For 11 crystals that contain lead, mean nearest-neighbour distances were calculated with Quantum ESPRESSO at the PBEsol level, and the results are collected below. Unlike the other columns, the mean atomic mass comes from the formula and not from the calculations.

```
crystal,structure,mean nearest-neighbour distance (Å),mean atomic mass (u)
SrTi2PbO6,P4/mmm,2.1098,49
Ti2NbPbO6,P4/mmm,2.0693,49
CaNb2PbO6,P4mm,2.1219,53
SiGePb2O8,I-4,1.8027,54
BaSrPb2O6,Pmma,2.2495,74
MgPbS2,P4/mmm,2.8059,74
ZrTaPb2O6,Fm-3m,2.1882,78
Sc5Pb3,P6_3/mcm,2.9266,106
Pb6TeSe2S3,P4/mmm,2.9994,135
Pb4Se3S,Imma,2.9867,137
LaPdPb2,P4/mmm,3.2660,165
```

In general, the mean atomic mass is higher where the mean nearest-neighbour distance is larger, with some exceptions. The trend does not hold for SrTi2PbO6 and SiGePb2O8. Although SrTi2PbO6 has the larger mean nearest-neighbour distance (2.1098 Å against 1.8027 Å), its mean atomic mass is lower: 49 u against 54 u.